Calculated minimum direct gap, volume per atom and density of crystals of space group P6_3/mmc

For 8 crystals of space group P6_3/mmc, the minimum direct gap, volume per atom and density were calculated with r2SCAN+D3(BJ) in GPAW. The results are given in the following table. The mean atomic mass is not a calculated result. It follows directly from the chemical formula.

```
crystal	minimum direct gap (eV)	volume per atom (Å³)	density (g/cm³)	mean atomic mass (u)
LiBeBi	1.7	20.6	6.04	74.98
SnC	1.3	22.6	4.80	65.36
CdSe	1.0	26.9	5.90	95.69
LiBeAs	2.3	15.2	3.30	30.29
LiBeSb	1.9	19.0	4.01	45.90
SiC	2.0	16.3	2.05	20.05
Ge	0.3	22.6	5.34	72.63
SnS2	0.6	22.6	4.47	60.94
```

The density ranges from 2.05 g/cm³ for SiC to 6.04 g/cm³ for LiBeBi. The data indicate that density and mean atomic mass tend to increase together. A higher density is mostly accompanied by a higher mean atomic mass.

The tendency is not followed by LiBeBi and CdSe. Here LiBeBi has the higher density, 6.04 g/cm³ compared with 5.90 g/cm³, while its mean atomic mass of 74.98 u is lower than the value of 95.69 u for CdSe. A monotonic increase in density is seen down the group in the series LiBeAs 3.30 g/cm³, LiBeSb 4.01 g/cm³, LiBeBi 6.04 g/cm³.